# Calculated values of maximum shift of a host atom and outward shift of the neighbours for point defects in crystals that contain phosphorus

Here we gather the calculated maximum shift of a host atom and outward shift of the neighbours of 11 point defects in crystals that contain phosphorus. Every value was obtained with PET-MAD-S 1.6 using UPET 0.3.1.

```
crystal	crystal structure	defect	max. shift of a host atom (Å)	mean outward shift of neighbours (Å)
AlGaIn4P6	Cm	In vacancy (site 2 of 4), cell of 35 atoms	1.1	-0.44
Al2Ga4As3P3	Cm	Ga vacancy (site 1 of 4), cell of 35 atoms	0.2	-0.14
AlAuPt10P2	Pmmm	P vacancy, cell of 27 atoms	0.1	-0.05
WP	WC type	W vacancy, cell of 35 atoms	0.1	-0.05
Ga2AsP	R3m	Ga-on-As antisite (site 2 of 2), cell of 32 atoms	0.0	-0.01
ZrTi3P2Te4	–	P vacancy (next to 4 Ti and 2 Zr), sheet, cell of 19 atoms	0.1	0.05
LaY3P4	I4/mmm	La-on-Y antisite (site 1 of 2), cell of 32 atoms	0.1	0.06
ScRuP	P-62m	Sc-on-Ru antisite, cell of 27 atoms	0.3	0.07
Zr2Ge2PCl	P4mm	Cl-on-Ge antisite, cell of 24 atoms	0.1	0.08
Al2GaAs2P	P3m1	Al-on-P antisite, cell of 24 atoms	0.1	0.12
AlInSbP	R3m	Sb-on-P antisite, cell of 28 atoms	0.3	0.29
```

In this table, the maximum shift of a host atom and the outward shift of the neighbours show no clear relation to each other. The Sb-on-P antisite in AlInSbP stands out with an outward shift of the neighbours of 0.29 Å, the largest in the table, while the outward shift of the neighbours of the In vacancy in AlGaIn4P6, at −0.44 Å, is the smallest. Grouping the table in two, the 4 crystals that contain gallium reach a mean outward shift of the neighbours of −0.12 Å, and the other crystals one of 0.06 Å.